**Worked example: bulk modulus, elastic constant C44 and Young's modulus of crystals of three elements**

Using PBEsol as implemented in SIESTA 5.4.2, the bulk modulus, elastic constant C44 and Young's modulus were calculated for 7 crystals of three elements. The results are shown below.

| crystal | structure | bulk modulus (GPa) | C44 (GPa) | Young's modulus (GPa) |
|---|---|---|---|---|
| Sc2In3N5 | R-3m | 188.60 | 90.78 | 277 |
| HfZn3Ga3 | R-3m | 85.25 | 34.68 | 126 |
| InPtSn | half-Heusler | 103.66 | 31.18 | 86 |
| NaLi2P | Heusler | 40.96 | 38.03 | 76 |
| SnSO | P2_13 | 103.10 | 17.09 | 51 |
| GaInTe2 | I4/mcm | 28.62 | 18.70 | 43 |
| Cd2TeSe | R3m | 45.52 | 10.60 | 36 |

As a rule, the bulk modulus and the Young's modulus rise together here, although the rule need not hold for every pair. Not every pair follows this. Although InPtSn has a higher bulk modulus than HfZn3Ga3 (103.66 GPa against 85.25 GPa), its Young's modulus is lower (86 GPa against 126 GPa). The bulk modulus ranges from 28.62 GPa for GaInTe2 up to 188.60 GPa for Sc2In3N5.